# Effective electron mass and effective hole mass of crystals of space group Cm

The table summarizes the effective electron mass and effective hole mass computed for 13 crystals of space group Cm, using the WC method as implemented in GPAW. The geometries used here were obtained from an earlier relaxation with PBE. Mean atomic masses were obtained from the formulae rather than from the calculations. It should be kept in mind that such calculations do not show whether every one of these crystals can be made. Some of them exist only on paper.

| crystal | electron mass (mₑ) | hole mass (mₑ) | mean atomic mass (u) |
|---|---|---|---|
| Al2InSbAs2 | 0.048 | 0.107 | 73.40 |
| Cd6Te5S | 0.048 | 0.129 | 112.04 |
| Ga8SbP7 | 0.084 | 0.178 | 56.02 |
| YGa2InN4 | 0.098 | 0.585 | 49.90 |
| Ga3InP4 | 0.102 | 0.202 | 55.99 |
| BiSbTe2Se | 0.107 | 0.260 | 132.98 |
| Al2Ga3InN6 | 0.183 | 0.581 | 38.50 |
| Mg6Te5S | 0.189 | 0.488 | 67.99 |
| Al3GaB2As6 | 0.214 | 0.196 | 51.82 |
| AlGa2InP4 | 0.216 | 0.256 | 50.64 |
| AlGa2InO6 | 0.231 | 3.303 | 37.72 |
| AlGa3O6 | 0.256 | 3.361 | 33.21 |
| Sc2AlGaN4 | 0.404 | 0.417 | 30.33 |

A higher mean atomic mass is generally accompanied by a smaller effective electron mass, although the trend is not strict. One counterexample is found in Mg6Te5S, whose mean atomic mass is higher than that of YGa2InN4 (67.99 u against 49.90 u) while its effective electron mass is larger (0.189 mₑ against 0.098 mₑ). A further exception was found for BiSbTe2Se and Ga8SbP7. The higher mean atomic mass was obtained for BiSbTe2Se (132.98 u against 56.02 u), yet its effective electron mass (0.107 mₑ) is larger than that of Ga8SbP7 (0.084 mₑ). When the crystals are divided according to whether they contain aluminium, mean effective electron masses of 0.222 mₑ (for the 7 that do) and 0.105 mₑ (for the others) are obtained.